## Calculated band gaps of crystals of space group P-3m1 that contain lead

This table gives calculated values of band gaps for 6 crystals of space group P-3m1 that contain lead. The calculations were done with LDA in FLEUR MaX-R8.1. These calculations start from crystal structures that had been relaxed with another method, namely r2SCAN. Unlike the other columns, the mean atomic mass is simply worked out from the formula of each crystal.

| crystal | mean atomic mass (u) | band gap (eV) |
|---|---|---|
| Pb6Te5Se | 163.3 | 0.618 |
| Pb3Te2Se | 159.3 | 0.559 |
| SnPb2Te2Se | 144.5 | 0.285 |
| GePb | 139.9 | 0.000 |
| Ta4V6SiPb | 105.4 | 0.000 |
| Sn2PbS3 | 90.1 | 0.000 |

Splitting the table in two is useful here: the 3 crystals that contain selenium average 0.487 eV in band gap, and the others average 0.000 eV. There is a tendency here: the larger the band gap, the higher the mean atomic mass. It does not hold for every pair.

With LDA, calculated band gaps usually come out smaller than the measured values.